## Results for crystals that contain tin, mean nearest-neighbour distance and density

I calculated the mean nearest-neighbour distance and density of 17 crystals that contain tin with PBEsol in Quantum ESPRESSO 7.5. The results are in the table. The mean atomic mass in the table is not a calculated result. It follows from the formula.

```
crystal              mean atomic mass (u)  mean nearest-neighbour distance (Å)  density (g/cm³)
Mg2SiSnN4 (P2_1)                    31.43                                1.903            4.295
SnO2 (I4_1/amd)                     50.24                                2.064            6.063
HfSn3O8 (Pmmm)                      55.22                                2.184            8.405
Si6Ge7Sn (R3m)                      56.83                                2.408            4.260
TiSnPb2O6 (P4mm)                    67.70                                2.047            8.541
SiSn (CsCl type)                    73.40                                2.988            5.935
SiSn (P-6m2)                        73.40                                2.479            4.536
Ni4CuAgSn2 (P4/mmm)                 80.45                                2.572            9.930
Zn3Cd3SnSe7 (R3m)                   86.06                                2.529            5.419
Sn2SeS (P4/mmm)                     87.11                                2.923            5.792
CaSn3 (Cu3Au type)                  99.05                                3.311            6.407
Sn3TeSeS (I4mm)                     99.13                                2.837            6.036
Ni5AuSn6 (R-3)                     100.22                                2.540            9.455
GeSnPbC (R3m)                      102.64                                2.353            7.710
Ba3SnO (Pm-3m)                     109.34                                2.927            5.748
SnPbTeSe (R3m)                     133.12                                3.046            7.447
Cs2SnPbI6 (P4/m)                   135.31                                3.267            4.868
```

- The mean nearest-neighbour distance ranges from 1.903 Å for Mg2SiSnN4 to 3.311 Å for CaSn3.
- There is a tendency for the mean nearest-neighbour distance to be larger in crystals whose mean atomic mass is higher.
- Compare GeSnPbC with SiSn (CsCl type): mean atomic mass 102.64 u against 73.40 u, mean nearest-neighbour distance 2.353 Å against 2.988 Å. The mean atomic mass of GeSnPbC is higher, and still its mean nearest-neighbour distance is smaller.
- CaSn3 and Ni5AuSn6 have nearly the same mean atomic mass (99.05 u and 100.22 u) but clearly different mean nearest-neighbour distances (3.311 Å and 2.540 Å).